**Distance to the site's neighbours and change in volume per atom for a set of point defects in crystals that contain boron**

For 13 point defects in crystals that contain boron, the distance to the site's neighbours and change in volume per atom were calculated with PET-OMat-S in UPET 0.3.1 and collected in the table below.

| crystal | crystal structure | defect | mean distance to neighbours (Å) | change in volume (%) |
|---|---|---|---|---|
| YFe3B4O12 | R32 | 4.17% N | 1.42 | 0.22 |
| MoB2 | P6_3/mmc | 12.5% C | 1.71 | −0.94 |
| AlBN2 | P3m1 | Ge-doped, cell of 36 atoms | 1.83 | −0.11 |
| B2PN | P-4m2 | 6.25% S | 1.92 | −0.03 |
| Ti2ReB2 | P4/mbm | 25% F | 2.00 | 4.52 |
| AlB3N4 | P-4m2 | 8.33% Hg | 2.03 | 9.00 |
| FeB | Cmcm | 12.5% Cr | 2.16 | 0.96 |
| GaBAs2 | P-4m2 | C-doped, cell of 32 atoms | 2.17 | 0.03 |
| V5SiB2 | I4/mcm | 12.5% Cl | 2.32 | 1.45 |
| TiB | Pnma | W-doped, cell of 32 atoms | 2.37 | −0.53 |
| WB | I4_1/amd | 12.5% Ta | 2.38 | 0.88 |
| CoNiB | Ima2 | 12.5% Mn | 2.48 | 0.91 |
| YB6 | Pm-3m | 25% Er | 3.01 | −0.23 |

The largest change in volume per atom in the table belonged to AlB3N4 with 8.33% Hg (9.00 %), the smallest to MoB2 with 12.5% C (−0.94 %). No clear connection between the distance to the site's neighbours and the change in volume per atom appeared in these data. Ti2ReB2 with 25% F and AlB3N4 with 8.33% Hg showed that a similar distance to the site's neighbours (2.00 Å against 2.03 Å) need not mean a similar change in volume per atom: they had 4.52 % and 9.00 %.